### Results for crystals of space group C2/m: minimum direct gaps

Calculations with PBEsol in SIESTA 5.4.2 provided the minimum direct gaps of 10 crystals of space group C2/m, which are listed in the table below. The structures were taken from an earlier relaxation with PBE. The mean atomic mass in the table is not a calculated result but follows directly from the chemical formula.

| crystal | mean atomic mass (u) | minimum direct gap (eV) |
|---|---|---|
| Zr3Hf2S10 | 63.42 | 0.53 |
| YIn3N4 | 61.17 | 0.62 |
| HfPt2SnS8 | 78.65 | 0.85 |
| MgBe2Pb2S5 | 61.70 | 0.92 |
| YSc2AlN4 | 32.73 | 1.14 |
| Ga2O3 | 37.49 | 1.81 |
| Rb2GeS3 | 56.62 | 2.16 |
| HfTiO4 | 48.39 | 2.91 |
| Zn2P2O7 | 27.70 | 4.16 |
| TaAlO4 | 45.32 | 4.28 |

- Crystals with a larger minimum direct gap tend to have a lower mean atomic mass.
- The trend does not hold for HfTiO4 and YSc2AlN4. Although the minimum direct gap of HfTiO4 is larger, at 2.91 eV compared with 1.14 eV, its mean atomic mass is higher: 48.39 u against 32.73 u.
- The largest minimum direct gap in the table belongs to TaAlO4 (4.28 eV), the smallest to Zr3Hf2S10 (0.53 eV).
- Splitting the table by whether the crystals contain oxygen gives a mean minimum direct gap of 3.29 eV for those 4 and 1.04 eV for the rest.